Calculated distance to the site's neighbours and change in volume per atom of point defects in crystals that contain potassium

This table contains calculated distance to the site's neighbours and change in volume per atom for 15 point defects in crystals that contain potassium. Method: MACE-MPA-0. Program: MACE.

```
crystal    crystal structure                                                             defect  mean distance to neighbours (Å)  change in volume (%)
KLiTa2O6                  R3                                         Nb-doped, cell of 40 atoms                           2.0255                 -0.47
K5NaSb2O8                 P2                                                            12.5% N                           2.1668                  1.54
KMgF3       cubic perovskite                                         Sb-doped, cell of 35 atoms                           2.2467                  6.82
KHgAs               P6_3/mmc                                         Al-doped, cell of 24 atoms                           2.5031                 -1.52
K3SbSe4                  R3c                                         Sn-doped, cell of 32 atoms                           2.5789                  0.51
K3Ag3As2                R-3m                                         Ge-doped, cell of 32 atoms                           2.6065                  0.56
KNaLi2Se2               P4mm                       25% P, +1% biaxial strain in the (001) plane                           2.6624                 -0.06
Rb2KGaF6               Fm-3m                                         Cs-doped, cell of 40 atoms                           2.6690                  4.69
KFeTe2                  C2/c  Cd-doped, +3% biaxial strain in the (010) plane, cell of 32 atoms                           2.8429                  0.74
K2MgZnF6               Fm-3m                                         Na-doped, cell of 30 atoms                           2.8610                 -0.99
KAlSb4                  Pnma                                                           3.12% Te                           2.9005                  0.01
KNbSO2                  P4mm                                         Ba-doped, cell of 30 atoms                           2.9936                  0.38
K4Br3Cl                Pm-3m                                          S-doped, cell of 32 atoms                           3.1088                 -1.80
KI                      Immm                 12.5% Te, −2.25% biaxial strain in the (110) plane                           3.4934                  1.37
K2Te            antifluorite                                         Sb-doped, cell of 24 atoms                           3.5542                  1.11
```

No clear relation between change in volume per atom and distance to the site's neighbours is seen in this table. For the 3 entries that contain fluorine, the mean change in volume per atom is 3.51 %, compared with 0.20 % for all other entries. The change in volume per atom is largest for Sb-doped KMgF3 (6.82 %) and smallest for S-doped K4Br3Cl (-1.80 %).